**Calculated elastic constant C11, Young's modulus, elastic constant C44 and Poisson's ratio of crystals of space group P-43m**

The table lists the elastic constant C11, Young's modulus, elastic constant C44 and Poisson's ratio of 16 crystals of space group P-43m, as calculated with PET-OMat-S in UPET 0.3.1.

```
crystal	C11 (GPa)	Young's modulus (GPa)	C44 (GPa)	Poisson's ratio
Li3CrS4	27.5	11.7	1.9	0.337
Na3YMgSe4	47.9	19.2	5.9	0.413
Na3SrYSe4	43.0	24.2	8.4	0.367
SrLiAl3P4	82.7	34.2	9.2	0.402
Mg3Cu3As4	86.5	46.6	16.9	0.379
ZnHg3Se4	57.5	44.5	24.4	0.335
GaIn3Sb4	52.3	47.4	25.1	0.285
Mg3ZnSe4	62.6	49.2	25.4	0.326
GaIn3P4	92.2	85.4	44.2	0.273
Al4SbAs3	94.6	90.0	46.0	0.258
Si5Sn3	97.3	94.2	47.0	0.241
Al3BAs4	123.9	121.2	60.6	0.235
Sc3GaN4	186.8	135.9	68.5	0.343
Mg4MoN4	243.5	195.5	73.8	0.248
GaIn3N4	181.1	168.6	92.4	0.281
Ga3AlN4	263.3	273.1	153.1	0.237
```

Where the Poisson's ratio is higher, the elastic constant C44 is mostly lower. This tendency is not followed by Sc3GaN4 and GaIn3Sb4. Although Sc3GaN4 has the higher Poisson's ratio (0.343, compared with 0.285 for GaIn3Sb4), its elastic constant C44 of 68.5 GPa is higher than the 25.1 GPa of GaIn3Sb4. For the 4 entries that contain selenium, the mean Poisson's ratio comes to 0.360. The other entries give a mean of 0.293. The lowest Poisson's ratio was calculated for Al3BAs4 and the highest for Na3YMgSe4, with values of 0.235 and 0.413 respectively. A clear difference in elastic constant C44 is found between Si5Sn3 (47.0 GPa) and Ga3AlN4 (153.1 GPa), despite a nearly identical Poisson's ratio of 0.241 and 0.237.